**A table of density of states near the Fermi level and lattice parameter a for crystals of space group P4mm that contain nitrogen**

The table below lists the density of states near the Fermi level and lattice parameter a of 12 crystals of space group P4mm that contain nitrogen, and every value in it was calculated with r2SCAN in GPAW.

| crystal | DOS within 0.2 eV of the Fermi level (states/eV per atom) | a (Å) |
|---|---|---|
| Ba2VBiN4 | 0.16 | 4.079 |
| Ba2VAsN4 | 0.18 | 4.058 |
| Ba2VPN4 | 0.19 | 3.984 |
| Ba2VSbN4 | 0.26 | 4.108 |
| TaWMo2N2 | 0.35 | 3.059 |
| Nb2Cr2CN | 0.41 | 3.047 |
| ZrHf2MoN4 | 0.41 | 3.183 |
| Hf2TiMoN4 | 0.48 | 3.131 |
| Hf2WMoN4 | 0.54 | 3.080 |
| Ti2TaWN2 | 0.80 | 3.055 |
| Zr2TaWN2 | 0.80 | 3.024 |
| Hf2TaWN2 | 0.81 | 3.008 |

There is a clear inverse trend between the density of states near the Fermi level and the lattice parameter a. On the whole, the crystals with a higher density of states near the Fermi level show a smaller lattice parameter a. An exception can be found in Hf2WMoN4 and Nb2Cr2CN. With 0.54 states/eV per atom, Hf2WMoN4 has a higher density of states near the Fermi level than Nb2Cr2CN with 0.41 states/eV per atom, yet its lattice parameter a (3.080 Å) is larger than the lattice parameter a of Nb2Cr2CN (3.047 Å).